### Computed band gap, maximum zone-centre phonon frequency without LO shift, lattice parameter a and minimum optical phonon frequency for crystals of space group P3_221

We report the calculated band gap, maximum zone-centre phonon frequency without LO shift, lattice parameter a and minimum optical phonon frequency of 7 crystals of space group P3_221. All values come from PBE+D3(BJ) runs in VASP 6.6.1.

\begin{tabular}{lrrrr}
\hline
crystal & band gap (eV) & max. phonon at Γ, no LO shift (cm⁻¹) & a (Å) & min. optical phonon at Γ (cm⁻¹) \\
\hline
S & 1.8 & 464.2 & 4.326 & 126.75 \\
Se & 0.4 & 202.9 & 4.059 & 125.30 \\
Te & 0.0 & 127.1 & 4.314 & 81.00 \\
HgO & 1.2 & 551.6 & 3.649 & 37.82 \\
HgS & 1.2 & 321.6 & 4.165 & 33.90 \\
HgSe & 0.6 & 207.6 & 4.285 & 28.24 \\
HgTe & 0.4 & 164.2 & 4.526 & 24.73 \\
\hline
\end{tabular}

- A larger band gap mostly goes with a higher maximum zone-centre phonon frequency without LO shift.
- S departs from this trend: its band gap of 1.8 eV exceeds the 1.2 eV of HgO, yet its maximum zone-centre phonon frequency without LO shift of 464.2 cm⁻¹ is lower than the 551.6 cm⁻¹ of HgO.
- With 1.8 eV, S shows the largest band gap. Te shows the smallest, with 0.0 eV.